## Computed outward shift of the neighbours and maximum shift of a host atom for point defects in crystals that contain gallium

Here we look at 13 point defects in crystals that contain gallium. For each one, MACE-MPA-0 calculations in MACE 0.3.16 gave the outward shift of the neighbours and maximum shift of a host atom shown in the table.

| crystal | crystal structure | defect | mean outward shift of neighbours (Å) | max. shift of a host atom (Å) |
|---|---|---|---|---|
| Sc3AlGa2N6 | Cm | Ga vacancy (site 1 of 2), cell of 35 atoms | 0.3 | 0.50 |
| Ga4As3P | Cm | P-on-As antisite (site 3 of 3), cell of 32 atoms | -0.1 | 0.09 |
| AlGaCu2O4 | C2/m | Cu vacancy, +2.4% biaxial strain in the (10-10) plane, cell of 31 atoms | 0.1 | 0.08 |
| Ga2O3 | R-3c | Ga vacancy, cell of 39 atoms | 0.1 | 0.19 |
| GaAlP2 | R3m | P-on-Al antisite, cell of 28 atoms | -0.1 | 0.08 |
| GaInP2 | P-4m2 | In vacancy, cell of 31 atoms | -0.2 | 0.21 |
| Nb3Ga2 | P4/mbm | Nb vacancy (4-fold site), cell of 29 atoms | -0.1 | 0.14 |
| GaInSbAs | P3m1 | In-on-Sb antisite (next to 3 Ga and 1 In), cell of 36 atoms | 0.0 | 0.05 |
| Zn2GaCuSe4 | I-42m | Ga-on-Cu antisite, cell of 32 atoms | 0.1 | 0.11 |
| GaAl3N4 | Pm | Al-on-Ga antisite, cell of 32 atoms | -0.1 | 0.06 |
| Mg2GaNi3 | R-3m | Ga-on-Ni antisite, cell of 24 atoms | 0.0 | 0.08 |
| AlGa2AsP2 | Imm2 | As-on-Ga antisite (next to 4 P), cell of 30 atoms | 0.1 | 0.08 |
| V5Ga2C3 | R-3m | V-on-Ga antisite, cell of 40 atoms | 0.0 | 0.03 |

There is no clear tendency between maximum shift of a host atom and outward shift of the neighbours among these crystals. Among these crystals, the V-on-Ga antisite in V5Ga2C3 has the smallest maximum shift of a host atom (0.03 Å) and the Ga vacancy in Sc3AlGa2N6 the largest (0.50 Å).